Listed here are 14 crystals that contain tantalum with their densities of states near the Fermi level. The values were calculated with WC, using SIESTA 5.4.2. Before these calculations, the structures were relaxed with r2SCAN. The column of mean atomic mass is fixed by the formula of each crystal and is not a computed result.

| crystal | DOS within 0.2 eV of the Fermi level (states/eV per atom) | mean atomic mass (u) |
|---|---|---|
| TaWMo (Amm2) | 0.468 | 153.6 |
| TaAl2W5 (P-4m2) | 0.308 | 144.3 |
| TaNbBiAs (Cm) | 0.266 | 139.4 |
| TiTa2N (P4/nmm) | 0.605 | 105.9 |
| TaNbAs2 (R-3m) | 0.877 | 105.9 |
| TaMoN (P4/nmm) | 0.562 | 97.0 |
| ZrTaN (P4/nmm) | 0.462 | 95.4 |
| Ti2Ta2Cu5Ag (P4mm) | 0.698 | 88.3 |
| Ta3NbC4 (C2/m) | 0.341 | 85.5 |
| Ta2NbCN2 (Pm) | 0.225 | 82.5 |
| ZrTaSiC (R3m) | 0.688 | 78.1 |
| Ti2TaMoSi4 (Pmm2) | 0.504 | 60.6 |
| TaSiC2 (R3m) | 0.378 | 58.3 |
| Ti3TaAl2N2 (P3m1) | 0.438 | 50.8 |

No crystal in the table exceeds the density of states near the Fermi level of TaNbAs2, which is 0.877 states/eV per atom, and none falls below that of Ta2NbCN2, which is 0.225 states/eV per atom. No consistent connection between the density of states near the Fermi level and the mean atomic mass can be seen among these crystals. Close agreement in density of states near the Fermi level between TaWMo and ZrTaN (0.468 states/eV per atom against 0.462 states/eV per atom) is not matched in mean atomic mass, where the values are 153.6 u and 95.4 u.

Whether every one of these crystals can actually be made is not shown by such calculations. Some are known only on paper.